For 9 crystals that contain magnesium, the minimum direct gaps were calculated with LDA. The program used was Elk. The table below shows the results. Before these calculations, the structures had been relaxed with PBEsol, which is a different method. Only the mean atomic mass does not come from the calculations. It is computed from the formula.

```
crystal    structure  mean atomic mass (u)  minimum direct gap (eV)
MgCdTe2         P3m1                 97.98                      1.2
BaMg2Sb2       P-3m1                 85.89                      1.5
MgPbSeS         P3m1                 85.63                      1.7
CaMgAsBr        Pmm2                 54.80                      1.1
NaMg4As2P     P4/mmm                 37.63                      0.9
Mg3SeS2        P-6m2                 36.00                      2.0
MgS        rock salt                 28.18                      3.6
Ca2MgO3         Immm                 25.41                      4.2
MgO         wurtzite                 20.15                      3.4
```

- The minimum direct gap is largest for Ca2MgO3, at 4.2 eV, and smallest for NaMg4As2P, at 0.9 eV.
- In general, the mean atomic mass is lower where the minimum direct gap is larger, although there are exceptions.
- Compare BaMg2Sb2 and NaMg4As2P. BaMg2Sb2 has the larger minimum direct gap, 1.5 eV against 0.9 eV. Its mean atomic mass, however, is higher: 85.89 u against 37.63 u.

Some of these crystals exist only on paper. Calculations like these do not show which of them can be made.